## Calculated density of states near the Fermi level and work function of films with (110) faces

In this exercise we examine 6 films with (110) faces. The table reports their density of states near the Fermi level and work function, each calculated with optB86b-vdW as implemented in VASP 6.6.1. Before these calculations, the structures were relaxed with a different method, PBEsol.

```
crystal	crystal structure	film	DOS within 0.2 eV of the Fermi level (states/eV per atom)	work function (eV)
MnCo(110)	CsCl type	7.9 Å	1.20	4.934
Ru(110)	fcc	5.3 Å	1.37	4.827
Al2Pt(110)	antifluorite	12.5 Å	0.43	4.699
TiSiGe(110)	Fdd2	10.6 Å	0.51	4.420
Ta2N(110)	I4_1/amd	7.7 Å	0.75	3.921
LiBi(110)	P4/mmm	21.3 Å	0.29	3.910
```

The highest density of states near the Fermi level in the table belongs to Ru(110) (1.37 states/eV per atom), the lowest to LiBi(110) (0.29 states/eV per atom). A general tendency may be observed here: the higher the density of states near the Fermi level, the larger, as a rule, the work function. The tendency does not hold in every case. Compare Ta2N(110) and Al2Pt(110): the former has the higher density of states near the Fermi level (0.75 states/eV per atom against 0.43 states/eV per atom), but its work function is smaller (3.921 eV against 4.699 eV).